Table of electron affinity and surface energy for films that contain magnesium

Listed here are the electron affinity and surface energy of 17 films that contain magnesium, each value calculated with PBEsol in the unnamed code.

| crystal | crystal structure | film | electron affinity (eV) | surface energy (J/m²) |
|---|---|---|---|---|
| MgZnHgTe3(11-20) | P3m1 | 6.7 Å | 3.71 | 0.284 |
| Mg2Zn2HgSe5(100) | I-4m2 | 4.1 Å | 3.78 | 0.329 |
| Mg2Zn3S5(11-20) | R3m | 3.9 Å | 3.28 | 0.455 |
| Mg2ZnSe2S(100) | Cmc2_1 | 18.5 Å | 3.56 | 0.501 |
| MgTe(10-10) | NiAs type | 18.1 Å | 4.50 | 0.512 |
| Mg2Zn2CdS5(11-20) | R3m | 5.9 Å | 3.49 | 0.531 |
| Mg5Se2S3(010) | Cm | 8.2 Å | 3.35 | 0.563 |
| Mg2V2O7(110) | C2/m | 15.1 Å | 4.80 | 0.635 |
| MgNiO3(0001) | R-3 | 9.0 Å | 6.23 | 0.752 |
| Mg3ZnO4(110) | P4/mmm | 8.5 Å | 2.40 | 0.935 |
| MgTaNbO6(100) | P-42_1m | 9.5 Å | 5.12 | 1.058 |
| MgSiN2(11-20) | P3m1 | 6.2 Å | 3.10 | 1.078 |
| MgGeN2(11-20) | P3m1 | 9.6 Å | 4.01 | 1.151 |
| Mg2Zn3CdO6(10-10) | P31m | 5.0 Å | 3.95 | 1.214 |
| Mg3N2(10-10) | P6_3/mmc | 12.0 Å | 3.12 | 1.367 |
| MgZn2N2(11-20) | P-3m1 | 8.3 Å | 4.72 | 1.788 |
| Mg2ZnO3(11-20) | P-3m1 | 4.5 Å | 3.83 | 2.166 |

The electron affinity ranges from 2.40 eV for Mg3ZnO4(110) to 6.23 eV for MgNiO3(0001). The surface energy and the electron affinity do not appear to be related in any clear way here. I would point to MgTaNbO6(100) and MgSiN2(11-20), whose surface energy is 1.058 J/m² and 1.078 J/m², nearly the same, while the electron affinity is 5.12 eV for MgTaNbO6(100) and 3.10 eV for MgSiN2(11-20).